Here are the calculated density of states near the Fermi level and Fermi velocity for 6 crystals of space group I4/mmm, obtained with PW91 in Quantum ESPRESSO 7.5. The geometries come from a prior relaxation with PBEsol. The mean atomic mass is not an output of the calculations but is fixed by the formula.

\begin{tabular}{lrrr}
\hline
crystal & DOS within 0.2 eV of the Fermi level (states/eV per atom) & mean Fermi velocity (×10⁵ m/s) & mean atomic mass (u) \\
\hline
Al2Cu & 0.4 & 11.5 & 39 \\
HfAl2 & 0.4 & 5.7 & 77 \\
TiAl2 & 0.5 & 4.6 & 34 \\
Zr2Ag & 0.6 & 4.1 & 97 \\
TaAl2 & 0.6 & 5.1 & 78 \\
Ti2Cd & 0.6 & 2.9 & 69 \\
\hline
\end{tabular}

In most cases, the crystal with the higher Fermi velocity has the lower density of states near the Fermi level. Not every pair follows the tendency. TaAl2 has a higher Fermi velocity than TiAl2 (5.1 ×10⁵ m/s against 4.6 ×10⁵ m/s), yet its density of states near the Fermi level of 0.6 states/eV per atom is higher than the 0.5 states/eV per atom of TiAl2.